### Maximum atomic spin moment and gap between filled and empty levels across point defects in crystals that contain aluminium

Logged here are 7 point defects in crystals that contain aluminium with their maximum atomic spin moment and gap between filled and empty levels, computed at the r2SCAN level using VASP 6.6.1.

| crystal | crystal structure | defect | max. spin moment of an atom (μB) | gap between filled and empty levels (eV) |
|---|---|---|---|---|
| AlBN2 | Pmc2_1 | Pb-doped, cell of 32 atoms | 0.214 | 0.44 |
| Al2InN3 | Cm | far pair of C dopants, cell of 36 atoms | 0.317 | 0.38 |
| AlGaO3 | R3c | Al vacancy, cell of 39 atoms | 0.518 | 0.16 |
| AlP | wurtzite | Al-on-P antisite, cell of 36 atoms | 0.184 | 0.14 |
| Al3AsP2 | P3m1 | As vacancy, cell of 23 atoms | 0.070 | 0.00 |
| AlInAsP | R3m | As vacancy (next to 3 Al and 1 In), cell of 31 atoms | 0.064 | 0.00 |
| AlN | zinc blende | Cd-doped, cell of 54 atoms | 0.130 | 0.00 |

Taken across the table, the crystals with the larger maximum atomic spin moment mostly show the larger gap between filled and empty levels too. The Al vacancy in AlGaO3 goes against this: its maximum atomic spin moment is larger than that of Pb-doped AlBN2 (0.518 μB against 0.214 μB), yet its gap between filled and empty levels is smaller (0.16 eV against 0.44 eV). Mean gap between filled and empty levels: 0.05 eV for the 3 crystals that contain phosphorus, 0.24 eV for all the others.